For 14 crystals that contain europium we calculated the volume per atom and formation energy with SevenNet-0 in SevenNet, and the table collects the results. The mean atomic mass is not a calculated result. It follows directly from the formula.

```
crystal               volume per atom (Å³)  formation energy (eV/atom)  mean atomic mass (u)
EuPd2Si2 (I4/mmm)                   18.184                       −0.84                    84
KEuHfNbO6 (P4_2/mmc)                13.790                       −2.92                    56
EuNi2As2 (I4/mmm)                   17.070                       −0.74                    84
KEuHfNbO6 (P4/nmm)                  13.816                       −2.91                    56
Eu2SeO (R-3m)                       22.316                       −2.28                   100
EuZnAlP2 (P2_1/m)                   20.260                       −0.76                    61
SrEuS2 (P4/mmm)                     26.976                       −2.14                    76
Ca2Eu2As2O (Cmm2)                   24.514                       −1.71                    79
EuNb2O6 (P4/mmm)                    14.254                       −2.78                    48
Ca2Eu2As2O (I4/mmm)                 24.043                       −1.76                    79
EuPbTe2 (R-3m)                      35.658                       −1.06                   154
SrEuO2 (P4/mmm)                     17.049                       −2.77                    68
Eu2SeS (R-3m)                       27.088                       −2.10                   104
EuZrS2F2 (P4mm)                     16.091                       −2.54                    58
```

If you scan the volume per atom column, the top value belongs to EuPbTe2 with 35.658 Å³ and the bottom value to KEuHfNbO6 (P4_2/mmc) with 13.790 Å³. The volume per atom and the mean atomic mass mostly go up together here. Where the volume per atom is larger, the mean atomic mass is usually higher too. One pair that breaks the pattern is SrEuS2 and EuPd2Si2. The volume per atom of SrEuS2 is 26.976 Å³ and that of EuPd2Si2 is 18.184 Å³, yet the mean atomic mass of SrEuS2, 76 u, is lower than the 84 u of EuPd2Si2. Averaged over the 3 crystals that contain niobium, the volume per atom is 13.953 Å³. Over the remaining crystals it is 22.659 Å³.